The following table gives distance to the site's neighbours and change in volume per atom for 12 tin-doped crystals. Each value is a calculated one. The method is MACE-MPA-0, and the program is MACE.

```
crystal,crystal structure,defect,mean distance to neighbours (Å),change in volume (%)
AlPt3,Cu3Au type,"Sn-doped, cell of 32 atoms",2.8399,1.29
AlNi,CsCl type,"Sn-doped, cell of 32 atoms",2.6979,3.71
GaAlSb2,P-4m2,"Sn-doped, cell of 32 atoms",2.6776,0.38
Na3AsSe3,R3c,"Sn-doped, cell of 28 atoms",2.6623,1.32
Al3Ga2InAs6,Cm,"Sn-doped, cell of 24 atoms",2.6557,1.31
AlGa4As5,I-4,"Sn-doped, cell of 30 atoms",2.6199,1.73
AlGaAsP,R3m,"Sn-doped, cell of 28 atoms",2.5874,1.16
AlGa2P3,C222,"Sn-doped, cell of 24 atoms",2.5384,1.78
Al3Ga2P4N,Cm,"Sn-doped, cell of 30 atoms",2.4974,1.26
MnP4,P-1,"Sn-doped, cell of 30 atoms",2.4522,3.02
TaNb2BiO10,Amm2,"Sn-doped, cell of 28 atoms",2.0310,0.97
TiO2,Pnma,"Sn-doped, cell of 24 atoms",2.0096,2.42
```

The smallest distance to the site's neighbours belongs to Sn-doped TiO2 (2.0096 Å). The largest belongs to Sn-doped AlPt3 (2.8399 Å). There is no clear trend between the change in volume per atom and the distance to the site's neighbours among these crystals.